We calculated the densities of states near the Fermi level of 12 crystals of two elements using PBEsol as implemented in FLEUR, and the results are collected in the following table. The geometries were taken from earlier relaxations performed with r2SCAN. The mean atomic mass is not a calculated result but follows directly from the chemical formula.

<table>
<tr><th>crystal</th><th>mean atomic mass (u)</th><th>DOS within 0.2 eV of the Fermi level (states/eV per atom)</th></tr>
<tr><td>YbPt5 (P6/mmm)</td><td>191.4</td><td>1.7</td></tr>
<tr><td>SrHg2 (P6/mmm)</td><td>162.9</td><td>0.6</td></tr>
<tr><td>Ta3Ru (Cmcm)</td><td>161.0</td><td>0.5</td></tr>
<tr><td>Hf2Rh (I4/mcm)</td><td>153.3</td><td>1.2</td></tr>
<tr><td>AlIr (Pnma)</td><td>109.6</td><td>0.5</td></tr>
<tr><td>AlW (Cmmm)</td><td>105.4</td><td>0.5</td></tr>
<tr><td>YAg (CsCl type)</td><td>98.4</td><td>0.7</td></tr>
<tr><td>LaCu5 (P6/mmm)</td><td>76.1</td><td>0.7</td></tr>
<tr><td>ZrCo2 (cubic Laves)</td><td>69.7</td><td>1.3</td></tr>
<tr><td>V2Pd (P4/nmm)</td><td>69.4</td><td>0.9</td></tr>
<tr><td>InFe5 (Cmmm)</td><td>65.7</td><td>0.8</td></tr>
<tr><td>NiSi (P4/mmm)</td><td>43.4</td><td>0.4</td></tr>
</table>

Within this table, the density of states near the Fermi level and the mean atomic mass show no clear relation to each other. Of all entries, YbPt5 shows the highest density of states near the Fermi level, 1.7 states/eV per atom, and NiSi the lowest, 0.4 states/eV per atom.